## Crystals of space group C2/m that contain manganese: calculated formation energy and transverse speed of sound

For 11 crystals of space group C2/m that contain manganese, the table gives the formation energy and transverse speed of sound as we calculate them with PET-OMat-S, using UPET 0.3.1. Unlike the other columns, the mean atomic mass follows directly from the formula.

| crystal | mean atomic mass (u) | formation energy (eV/atom) | transverse speed of sound (km/s) |
|---|---|---|---|
| MgMnS2 | 36 | −0.950 | 3.29 |
| Ti3NbMn4 | 57 | −0.263 | 3.04 |
| MnFe2Ni3 | 57 | −0.042 | 2.90 |
| MnFeCo2 | 57 | 0.047 | 3.13 |
| Mn2FeCo5 | 58 | 0.051 | 2.98 |
| Mn3CrCo4Ge4 | 62 | −0.181 | 2.70 |
| Ti3TaMn4 | 68 | −0.296 | 2.80 |
| Mn2CoIr | 90 | −0.035 | 3.12 |
| MnNiSb6 | 106 | −0.079 | 2.51 |
| MnCoSb6 | 106 | −0.083 | 2.52 |
| MnSb4 | 108 | 0.059 | 2.13 |

We see mean atomic mass and transverse speed of sound move in opposite directions in most rows: a crystal with a higher mean atomic mass usually has a lower transverse speed of sound. Mn2CoIr and MnFe2Ni3 go against this tendency: Mn2CoIr has the higher mean atomic mass (90 u against 57 u), yet its transverse speed of sound is higher, 3.12 km/s against 2.90 km/s. Of all entries, MgMnS2 shows the highest transverse speed of sound (3.29 km/s) and MnSb4 the lowest transverse speed of sound (2.13 km/s).